### Table of formation energies for crystals that contain cadmium

Here we compare 8 crystals that contain cadmium. We calculate their formation energies with PBE, using GPAW. The formula fixes the mean atomic mass, so no calculation enters it.

| crystal | structure | mean atomic mass (u) | formation energy (eV/atom) |
|---|---|---|---|
| ZrCdSb2 | P3m1 | 111.79 | -0.13 |
| SrCd | CsCl type | 100.02 | -0.33 |
| ZnCdTe2 | P3m1 | 108.25 | -0.44 |
| Cd5HgTeSe2S3 | Pm | 95.36 | -0.53 |
| MgZnCd2Te4 | Cm | 103.11 | -0.56 |
| ZnCdSeO | I2_12_12_1 | 68.19 | -0.86 |
| Cs2Cd2Br3Cl3 | P-6m2 | 83.67 | -1.46 |
| Mg2ZnCdSn4O12 | Pm | 44.66 | -1.71 |

We find the highest formation energy for ZrCdSb2, at -0.13 eV/atom, and the lowest formation energy for Mg2ZnCdSn4O12, at -1.71 eV/atom. On the whole, the crystals with the higher mean atomic mass also have the higher formation energy. The tendency fails for ZnCdTe2 against SrCd: the mean atomic mass of ZnCdTe2 is higher (108.25 u versus 100.02 u), and still its formation energy is lower (-0.44 eV/atom versus -0.33 eV/atom).